# Results for crystals of two elements: densities

This entry gives the calculated densities for 14 crystals of two elements, obtained with PBE in VASP. The mean atomic mass listed here derives from the formula and needs no calculation. Calculations with PBE usually overestimate volumes slightly. The densities are then slightly too low.

| crystal | structure | mean atomic mass (u) | density (g/cm³) |
|---|---|---|---|
| SiC | Pbam | 20 | 3.180 |
| Si3B2 | P6/mmm | 21 | 2.811 |
| BeS2 | I4/mmm | 24 | 2.497 |
| K4Cl3 | P-6m2 | 38 | 1.294 |
| RbMg2 | P6/mmm | 45 | 2.016 |
| CdS3 | P6/mmm | 52 | 3.519 |
| Na4Bi | Im-3m | 60 | 2.454 |
| SrCa | CsCl type | 64 | 2.210 |
| AlRu | Cmmm | 64 | 6.768 |
| NbCl | P4/mmm | 64 | 6.439 |
| Ge2Sn3 | Fmmm | 100 | 6.827 |
| Sr3Os | Cu3Au type | 113 | 5.990 |
| BBi3 | Cu3Au type | 159 | 9.579 |
| Bi4C | P4/mmm | 170 | 9.751 |

In most pairs of crystals, the one with the higher mean atomic mass also has the higher density. Compared with SiC, RbMg2 has a higher mean atomic mass (45 u against 20 u) and still a density that is lower (2.016 g/cm³ against 3.180 g/cm³). More room per atom makes RbMg2 less dense than SiC: the volume per atom is 36.81 Å³ for RbMg2 and 10.47 Å³ for SiC, which more than offsets the heavier atoms of RbMg2. A mean density of 7.261 g/cm³ holds for the 3 crystals that contain bismuth, against 3.959 g/cm³ for the rest.